### Computed distance to the site's neighbours and change in volume per atom for point defects in crystals that contain aluminium

We calculated the distance to the site's neighbours and change in volume per atom of 13 point defects in crystals that contain aluminium with MACE-MPA-0 in MACE and list the results below.

```json
[
  {"crystal": "Al3In2Sb5", "crystal structure": "R3m", "defect": "25% Si", "mean distance to neighbours (Å)": 2.696, "change in volume (%)": -2.127},
  {"crystal": "GaAlN2", "crystal structure": "P3m1", "defect": "In-doped, cell of 32 atoms", "mean distance to neighbours (Å)": 2.106, "change in volume (%)": 2.133},
  {"crystal": "AlIn3Sb2P2", "crystal structure": "Cm", "defect": "Si-doped, cell of 32 atoms", "mean distance to neighbours (Å)": 2.458, "change in volume (%)": -0.218},
  {"crystal": "Al2InN3", "crystal structure": "Cm", "defect": "16.7% Si", "mean distance to neighbours (Å)": 1.813, "change in volume (%)": -2.305},
  {"crystal": "AlTlAsP", "crystal structure": "Pmm2", "defect": "Si-doped, cell of 32 atoms", "mean distance to neighbours (Å)": 2.531, "change in volume (%)": 0.599},
  {"crystal": "LaAlO3", "crystal structure": "R-3c", "defect": "W-doped, cell of 40 atoms", "mean distance to neighbours (Å)": 2.100, "change in volume (%)": 3.125},
  {"crystal": "Al2PN", "crystal structure": "P3m1", "defect": "12.5% Cd", "mean distance to neighbours (Å)": 2.178, "change in volume (%)": 1.706},
  {"crystal": "Al4CuPt", "crystal structure": "I422", "defect": "Cd-doped, cell of 24 atoms", "mean distance to neighbours (Å)": 3.044, "change in volume (%)": 1.196},
  {"crystal": "ScAlGa2O6", "crystal structure": "R3", "defect": "Hf-doped, cell of 40 atoms", "mean distance to neighbours (Å)": 2.090, "change in volume (%)": 0.573},
  {"crystal": "ScAlIn2O6", "crystal structure": "R3", "defect": "12.5% Zn", "mean distance to neighbours (Å)": 2.239, "change in volume (%)": -0.477},
  {"crystal": "AlGa5N6", "crystal structure": "P3m1", "defect": "O-doped, cell of 48 atoms", "mean distance to neighbours (Å)": 2.060, "change in volume (%)": 0.453},
  {"crystal": "InAlN2", "crystal structure": "I-42d", "defect": "Sn-doped, +1.2% biaxial strain in the (001) plane, cell of 32 atoms", "mean distance to neighbours (Å)": 2.130, "change in volume (%)": 0.638},
  {"crystal": "MnAlGe", "crystal structure": "P4/nmm", "defect": "12.5% Si", "mean distance to neighbours (Å)": 2.574, "change in volume (%)": -0.669}
]
```

W-doped LaAlO3 has the largest change in volume per atom in the table, at 3.125 %, and Al2InN3 with 16.7% Si the smallest, at −2.305 %. The change in volume per atom and the distance to the site's neighbours show no clear relation in this table.